Below you will find 8 point defects in crystals that contain silicon, together with their density of states near the Fermi level and change in volume per atom. These numbers were calculated using the unnamed code and r2SCAN+rVV10.

| crystal | crystal structure | defect | DOS within 0.4 eV of the Fermi level (states/eV per atom) | change in volume (%) |
|---|---|---|---|---|
| Pt2Si3 | P6_3/mmc | Ni-doped, cell of 40 atoms | 0.26 | -1.2 |
| CoSi2 | fluorite | Ni-doped, cell of 24 atoms | 0.28 | 0.2 |
| Ni3PtSi2Ge2 | Pm | 8.33% Cu | 0.30 | 0.7 |
| ZrTiSi2 | P2_1/m | 25% Al | 0.43 | 3.3 |
| Y2AlSi2 | Immm | 10% Ga | 0.44 | 0.6 |
| LuRu2Si2 | I4/mmm | Ni-doped, cell of 25 atoms | 0.55 | -0.6 |
| Ti2SiGe | Pmmm | 12.5% Ga | 0.56 | 0.2 |
| Mo5SiB2 | I4/mcm | 5% Cr | 0.60 | -1.1 |

If you compare the change in volume per atom with the density of states near the Fermi level, you will not find any clear pattern here. The largest change in volume per atom in this table is that of ZrTiSi2 with 25% Al, 3.3 %, while the smallest is that of Ni-doped Pt2Si3, -1.2 %.